The table below lists the Young's modulus and minimum direct gap of 12 crystals of two elements. All values were calculated with rVV10 using the unnamed code.

```
crystal            Young's modulus (GPa)  minimum direct gap (eV)
MoTe2 (P6_3/mmc)                    65.0                      0.9
WO2 (P6_3/mmc)                     154.8                      1.5
HfSe2 (CdI2 type)                   57.4                      1.4
SnS2 (P4_2/nmc)                     36.6                      0.6
ZrSe2 (CdI2 type)                   55.9                      1.0
GeTe (R3m)                          52.7                      0.9
CdI2 (CdI2 type)                    22.5                      2.1
BP (R3m)                           108.2                      0.9
MoS2 (P6_3/mmc)                     88.7                      1.6
Bi2Te3 (R3m)                        39.4                      0.2
H4C5 (P2_1/c)                       14.3                      3.0
SnTe (Pnma)                         29.2                      0.5
```

Among the crystals listed, H4C5 has the largest minimum direct gap, at 3.0 eV, whereas the smallest minimum direct gap, 0.2 eV, belongs to Bi2Te3. The Young's modulus and the minimum direct gap do not appear to be related in any clear way for the crystals listed here.